## A table of maximum shift of a host atom, maximum gap near the Fermi level and outward shift of the neighbours for point defects in crystals that contain oxygen

The table we put together listed the maximum shift of a host atom, maximum gap near the Fermi level and outward shift of the neighbours of 10 point defects in crystals that contain oxygen, all calculated with PBEsol in VASP.

| crystal | crystal structure | defect | max. shift of a host atom (Å) | max. gap near the Fermi level (eV) | mean outward shift of neighbours (Å) |
|---|---|---|---|---|---|
| ZrHf3O8 | I-42m | Zr-on-Hf antisite (site 2 of 2), cell of 24 atoms | 0.0 | 4.3 | 0.02 |
| TiO2 | Fd-3m | Ti vacancy, cell of 23 atoms | 0.0 | 2.9 | −0.03 |
| GaAgO2 | R-3m | Ga-on-Ag antisite, cell of 28 atoms | 0.0 | 0.8 | 0.05 |
| Al2SiO5 | Pnma | Si-on-Al antisite (6-fold site), cell of 32 atoms | 0.1 | 4.6 | −0.07 |
| LiNbO3 | R3c | Li vacancy, cell of 39 atoms | 0.1 | 3.2 | 0.11 |
| Si2GeO6 | C2 | Ge-on-Si antisite, cell of 36 atoms | 0.2 | 4.4 | 0.11 |
| AlInCu2O4 | R-3m | Al-on-In antisite, cell of 32 atoms | 0.2 | 0.9 | −0.19 |
| LaYAl2O6 | R32 | Y vacancy, cell of 39 atoms | 0.2 | 4.6 | 0.24 |
| MgZnO2 | P-4m2 | Zn vacancy, cell of 31 atoms | 0.2 | 2.1 | 0.24 |
| Li2NbBiO6 | R3 | Bi vacancy, cell of 39 atoms | 0.6 | 0.8 | 0.28 |

Put side by side, outward shift of the neighbours and maximum gap near the Fermi level showed no clear relation for these crystals.